Calculated band gap and mean nearest-neighbour distance of crystals of space group P6_3mc

The calculations cover 15 crystals of space group P6_3mc. They were run with HSE06 in the unnamed code. The table collects the resulting band gap and mean nearest-neighbour distance. The mean atomic mass follows from the formula, not from the calculations.

| crystal | mean atomic mass (u) | band gap (eV) | mean nearest-neighbour distance (Å) |
|---|---|---|---|
| SiC | 20.0 | 2.92 | 1.88 |
| YAlCO | 36.0 | 2.23 | 2.00 |
| SrNiO3 | 38.9 | 3.18 | 2.00 |
| YGaCO | 46.7 | 2.49 | 2.05 |
| Zn4S3O | 46.7 | 2.65 | 2.13 |
| YInCO | 57.9 | 1.99 | 2.22 |
| CuS | 47.8 | 0.00 | 2.25 |
| TaAlMoC | 79.0 | 0.00 | 2.28 |
| ZnS | 48.7 | 3.31 | 2.35 |
| ZrTaAlC | 77.8 | 0.00 | 2.38 |
| SiGe | 50.4 | 1.06 | 2.40 |
| TaNiGe | 104.1 | 0.00 | 2.47 |
| NbNiGe | 74.7 | 0.00 | 2.47 |
| HfNiGe | 103.3 | 0.00 | 2.49 |
| ZrNiGe | 74.2 | 0.00 | 2.50 |

Crystals with a larger mean nearest-neighbour distance mostly have a higher mean atomic mass as well. This is a tendency, not a strict rule. SiGe and TaAlMoC do not fit the tendency. SiGe has a larger mean nearest-neighbour distance (2.40 Å, against 2.28 Å for TaAlMoC). Its mean atomic mass is lower all the same (50.4 u, against 79.0 u). The mean nearest-neighbour distance is largest for ZrNiGe (2.50 Å). It is smallest for SiC (1.88 Å). Down one group, in the series YAlCO 2.00 Å, YGaCO 2.05 Å, YInCO 2.22 Å, the mean nearest-neighbour distance increases steadily.